The table below lists the effective hole mass, effective electron mass and formation energy of 17 crystals that contain cadmium, all calculated with PBE in SIESTA.

| crystal | structure | hole mass (mₑ) | electron mass (mₑ) | formation energy (eV/atom) |
|---|---|---|---|---|
| Cs2Y2Cd2TeSe5 | Amm2 | 0.45 | 0.24 | −1.4259 |
| Mg6ZnCd3O10 | Pm | 1.36 | 0.25 | −2.1972 |
| MgCdO2 | Cm | 0.68 | 0.21 | −1.8182 |
| BaCdSeO | Pm | 0.49 | 0.25 | −1.6249 |
| MgCd4Te5 | Imm2 | 0.23 | 0.08 | −0.5025 |
| ZnCd3Hg2Te6 | P3m1 | 0.09 | 0.03 | −0.2942 |
| Mg2ZnCdO4 | P3m1 | 1.06 | 0.23 | −1.9145 |
| MgZn2CdTe4 | Pm | 0.23 | 0.10 | −0.4892 |
| Mg2ZnCdO4 | Amm2 | 2.36 | 0.25 | −1.8941 |
| Zn3CdO4 | Amm2 | 0.30 | 0.12 | −1.3065 |
| Zn3Cd2HgS6 | P1 | 0.35 | 0.13 | −0.6891 |
| Zn4CdTe5 | I-4m2 | 0.19 | 0.08 | −0.3394 |
| Cd8Te6SeS | Pmm2 | 0.24 | 0.06 | −0.4549 |
| ZnCd2Se2S | I-4m2 | 0.22 | 0.09 | −0.6471 |
| MnCd4Te5 | Imm2 | 0.24 | 0.06 | −0.3352 |
| Zn5CdO6 | P3m1 | 0.43 | 0.11 | −1.4896 |
| Mg8ZnCdO10 | P2/m | 1.14 | 0.37 | −2.4439 |

Of all the entries, Mg8ZnCdO10 has the lowest formation energy (−2.4439 eV/atom), while ZnCd3Hg2Te6 has the highest (−0.2942 eV/atom). On the whole, effective electron mass and formation energy move in opposite directions here. Where the effective electron mass is larger, the formation energy is usually lower. For BaCdSeO and Mg2ZnCdO4 (P3m1), the effective electron mass is 0.25 mₑ and 0.23 mₑ, and the formation energy is −1.6249 eV/atom and −1.9145 eV/atom. Here the crystal with the larger effective electron mass has the higher formation energy, against the tendency.